Calculation of distance to the site's neighbours and change in volume per atom for point defects in crystals that contain indium

Calculations were carried out with the chgnet package at the CHGNet 0.3.0 level for 13 point defects in crystals that contain indium. The distance to the site's neighbours and change in volume per atom obtained are listed below.

| crystal | crystal structure | defect | mean distance to neighbours (Å) | change in volume (%) |
|---|---|---|---|---|
| Li3In | Fm-3m | Cd-doped, cell of 32 atoms | 2.861 | 0.704 |
| Ga2InN3 | P3m1 | Fe-doped, cell of 24 atoms | 1.963 | 0.063 |
| AlInO3 | R3c | Ge-doped, cell of 40 atoms | 1.946 | 0.207 |
| Nb2InC | P6_3/mmc | Ti-doped, cell of 32 atoms | 2.108 | −0.245 |
| InAlN2 | P3m1 | Cd-doped, +1.5% biaxial strain in the (0001) plane, cell of 36 atoms | 2.217 | 0.204 |
| InSb | zinc blende | Sn-doped, cell of 32 atoms | 2.835 | −0.035 |
| CuInS2 | I-42d | Ir-doped, cell of 40 atoms | 2.292 | −1.904 |
| YSc2InN4 | P4mm | 25% Zr, −0.75% biaxial strain in the (001) plane | 2.273 | 2.601 |
| Al3InAs4 | R3m | 6.25% Sn | 2.773 | 1.050 |
| AgInTe2 | I-42d | As-doped, cell of 32 atoms | 2.608 | −1.887 |
| ScInN2 | R-3m | 25% C | 2.360 | 1.701 |
| Ga3In2Sb5 | C2 | Be-doped, cell of 30 atoms | 2.464 | −2.552 |
| In5Sb3As2 | R3m | Se-doped, cell of 30 atoms | 2.808 | −0.904 |

The change in volume per atom and the distance to the site's neighbours appear to be unrelated within this set.